### Calculated c-axis product of resistivity and mean free path, Debye temperature and elastic constant C33 of crystals of space group I-4m2

The following table gives calculated values of c-axis product of resistivity and mean free path, Debye temperature and elastic constant C33 for 10 crystals of space group I-4m2. All values were obtained with r2SCAN in the unnamed plane-wave code.

```
crystal    c-axis product of resistivity and mean free path (×10⁻¹⁶ Ω m²)  elastic Debye temperature (K)  C33 (GPa)
AlCuPt2                                                              6.66                            240     280.50
HfNiRuSi2                                                            8.96                            452     356.91
TiPtRuSi2                                                            9.14                            391     354.51
ZrPtRuSi2                                                            9.58                            437     367.89
HfPtRuSi2                                                            9.71                            391     383.39
AlCuRu2                                                             10.59                            385     274.80
TiWC                                                                15.71                            454     300.76
VWC                                                                 31.28                            476     243.07
Zr2Mo2CN                                                            32.35                            422     186.87
VMoC                                                                35.02                            579     233.45
```

- As a rule, though with some exceptions, the crystals with a higher elastic constant C33 are those with a smaller c-axis product of resistivity and mean free path.
- One departure concerns HfPtRuSi2 and AlCuPt2. With an elastic constant C33 of 383.39 GPa, HfPtRuSi2 exceeds AlCuPt2 (280.50 GPa), while its c-axis product of resistivity and mean free path, at 9.71 ×10⁻¹⁶ Ω m², is larger than that of AlCuPt2, at 6.66 ×10⁻¹⁶ Ω m².
- Of the crystals in the table, 4 contain carbon. Their mean c-axis product of resistivity and mean free path is 28.59 ×10⁻¹⁶ Ω m², while that of the remaining crystals is 9.11 ×10⁻¹⁶ Ω m².
- The series TiPtRuSi2 9.14 ×10⁻¹⁶ Ω m², ZrPtRuSi2 9.58 ×10⁻¹⁶ Ω m², HfPtRuSi2 9.71 ×10⁻¹⁶ Ω m², in which one element descends its group, shows a c-axis product of resistivity and mean free path that increases throughout.
- The c-axis product of resistivity and mean free path ranges from 6.66 ×10⁻¹⁶ Ω m² for AlCuPt2 to 35.02 ×10⁻¹⁶ Ω m² for VMoC.